Calculated formation energy, mean nearest-neighbour distance and density of crystals that contain indium

This section reports formation energy, mean nearest-neighbour distance and density of 13 crystals that contain indium, computed with PBE in the unnamed plane-wave code. Unlike the other columns, the mean atomic mass is obtained from the formula and not computed.

```
crystal,structure,mean atomic mass (u),formation energy (eV/atom),mean nearest-neighbour distance (Å),density (g/cm³)
Na7InO4,C2/m,28.3,-0.9190,2.200,2.27
Sc3InO6,R3,34.6,-2.9995,2.082,4.69
Ca4Mn2In2O11,P4/mmm,35.6,-1.9860,2.076,4.68
ScAl3In2N6,Cm,36.6,-0.8377,1.980,4.69
ScInGe2O7,C2,37.9,-2.0529,1.833,4.79
GdSc4In3O12,P3m1,43.7,-2.6223,2.164,5.91
GaInN2,R-3m,53.1,0.2397,2.207,7.76
InClO,Fddd,55.4,-1.0847,2.317,5.49
GaInS3,R-3,56.1,-0.5096,2.472,4.49
In4AsP3,Amm2,78.4,-0.2358,2.592,4.79
In3SbAsP,Cmc2_1,95.4,0.0057,2.733,6.18
In4SbAs3,P3m1,100.7,-0.1839,2.703,5.35
In8NiAg3,P422,108.4,-0.0433,2.836,8.10
```

In general, the formation energy is higher where the mean nearest-neighbour distance is larger. The relation is a tendency, not a rule. GdSc4In3O12 and ScAl3In2N6 do not follow this tendency. GdSc4In3O12 has the larger mean nearest-neighbour distance (2.164 Å against 1.980 Å), but its formation energy (−2.6223 eV/atom) is lower than that of ScAl3In2N6 (−0.8377 eV/atom). Another case: with mean nearest-neighbour distance values of 2.592 Å for In4AsP3 and 2.207 Å for GaInN2, In4AsP3 has the larger mean nearest-neighbour distance, while its formation energy of −0.2358 eV/atom is lower than the value of 0.2397 eV/atom found for GaInN2. With almost equal mean nearest-neighbour distances, 2.200 Å for Na7InO4 and 2.164 Å for GdSc4In3O12, the two crystals differ clearly in formation energy, at −0.9190 eV/atom and −2.6223 eV/atom. The highest formation energy in the table belongs to GaInN2 (0.2397 eV/atom), the lowest to Sc3InO6 (−2.9995 eV/atom).